## Crystals that contain carbon: calculated minimum optical phonon frequency, maximum zone-centre phonon frequency without LO shift and minimum direct gap

The values of minimum optical phonon frequency, maximum zone-centre phonon frequency without LO shift and minimum direct gap below were calculated, not measured. They cover 12 crystals that contain carbon and were obtained with r2SCAN+rVV10 in the unnamed plane-wave code.

\begin{tabular}{lrrr}
\hline
crystal & min. optical phonon at Γ (cm⁻¹) & max. phonon at Γ, no LO shift (cm⁻¹) & minimum direct gap (eV) \\
\hline
Ga2CCl2 (P-3m1) & 69.37 & 546 & 1.7 \\
ScInCS (P3m1) & 79.84 & 629 & 1.3 \\
VSbC2 (R3m) & 103.22 & 733 & 1.1 \\
TaSbC2 (R3m) & 75.54 & 739 & 1.8 \\
SiPbC2 (P3m1) & 141.93 & 812 & 0.9 \\
SiCO4 (Cmmm) & -712.35 & 1019 & 2.8 \\
Ge2CO6 (C222) & -189.21 & 1186 & 4.3 \\
Se2C (Pa-3) & 27.26 & 1311 & 2.7 \\
CS2 (rutile) & 56.71 & 1538 & 3.1 \\
CO2 (rutile) & 108.63 & 2365 & 7.7 \\
CO2 (Cmce) & 65.92 & 2387 & 7.8 \\
LiH3CO3 (Pna2\_1) & 43.75 & 3485 & 5.9 \\
\hline
\end{tabular}

On the whole, the minimum direct gap follows the maximum zone-centre phonon frequency without LO shift upward. One exception involves SiPbC2 and Ga2CCl2. Of the two, SiPbC2 has the higher maximum zone-centre phonon frequency without LO shift, 812 cm⁻¹ to 546 cm⁻¹. Its minimum direct gap, at 0.9 eV, is smaller than the 1.7 eV of Ga2CCl2. For the 5 crystals that contain oxygen, the mean maximum zone-centre phonon frequency without LO shift is 2088 cm⁻¹. For the rest it is 901 cm⁻¹. The highest maximum zone-centre phonon frequency without LO shift belongs to LiH3CO3. The lowest belongs to Ga2CCl2.

Imaginary phonon frequencies appear in the table with a negative sign. Where they occur, the structure is not stable in its present form.